The bulk modulus, Poisson's ratio and volume per atom of 11 crystals with the rock-salt structure are collected here. Each value is the result of a calculation with GFN1-xTB in tblite.

```
crystal  bulk modulus (GPa)  Poisson's ratio  volume per atom (Å³)
BeSe                    100           0.1644                15.002
BN                      376           0.1945                 5.463
VC                      215           0.2720                 8.760
TiC                     273           0.2801                 9.798
BAs                     161           0.2815                11.494
InP                      99           0.2842                20.073
TiN                     234           0.3112                 9.165
SiGe                    110           0.3294                18.373
CuCl                     85           0.3643                16.741
AgBr                     55           0.4072                25.133
AgCl                     63           0.4326                21.717
```

There is a broad trend in the table. A larger volume per atom tends to go with a higher Poisson's ratio, though not in every case. BeSe and TiN go against this. Although BeSe has the larger volume per atom of the two (15.002 Å³ and 9.165 Å³), its Poisson's ratio of 0.1644 is lower than the 0.3112 of TiN. The tendency also fails for InP and CuCl. With 20.073 Å³ against 16.741 Å³, InP has the larger volume per atom, but its Poisson's ratio is lower: 0.2842 compared with 0.3643 for CuCl. At one end of the Poisson's ratio column stands AgCl with 0.4326. At the other end stands BeSe with 0.1644.